Below are 11 tin vacancies in crystals that contain oxygen. For each, the maximum gap near the Fermi level, defect formation energy and maximum atomic spin moment were calculated. The calculations used PBE in VASP 6.6.1.

| crystal | crystal structure | defect | max. gap near the Fermi level (eV) | defect formation energy (eV) | max. spin moment of an atom (μB) |
|---|---|---|---|---|---|
| MgCdSn2O6 | Cm | Sn vacancy (site 2 of 2), cell of 29 atoms | 1.018 | 10.4 | 0.7 |
| ZrGeSn2O8 | I-4 | Sn vacancy (4-fold site), cell of 23 atoms | 1.503 | 10.0 | 0.6 |
| GeSn3O8 | Immm | Sn vacancy (site 2 of 2), cell of 23 atoms | 0.727 | 11.3 | 0.5 |
| Zn2GeSnO6 | R3 | Sn vacancy, cell of 39 atoms | 1.343 | 8.7 | 0.3 |
| SnSiO4 | P-42_1m | Sn vacancy, cell of 23 atoms | 1.663 | 9.4 | 0.5 |
| SnO2 | I-42d | Sn vacancy, cell of 23 atoms | 0.989 | 6.5 | 0.8 |
| ZnCdSn2O6 | R3 | Sn vacancy (site 2 of 2), cell of 39 atoms | 0.752 | 9.5 | 0.5 |
| GeSnO4 | P2_1/c | Sn vacancy, cell of 35 atoms | 0.773 | 10.8 | 0.5 |
| HfSnO4 | Cmmm | Sn vacancy, +1.6% biaxial strain in the (100) plane, cell of 23 atoms | 2.371 | 11.1 | 0.6 |
| Ba2ZrSnO6 | P4/mmm | Sn vacancy, cell of 39 atoms | 2.881 | 10.6 | 0.3 |
| MgZnSn2O6 | R3 | Sn vacancy (site 1 of 2), cell of 39 atoms | 1.562 | 9.5 | 0.5 |

The defect formation energy is highest for the Sn vacancy in GeSn3O8 and lowest for the Sn vacancy in SnO2. The values are 11.3 eV and 6.5 eV. The table shows no clear relation between the defect formation energy and the maximum gap near the Fermi level. The Sn vacancy in SnSiO4 and the Sn vacancy in ZnCdSn2O6 have nearly the same defect formation energy, 9.4 eV and 9.5 eV. Their maximum gap near the Fermi level differs clearly, 1.663 eV against 0.752 eV.

The defects are neutral. Their energies are for atoms exchanged with the pure elements.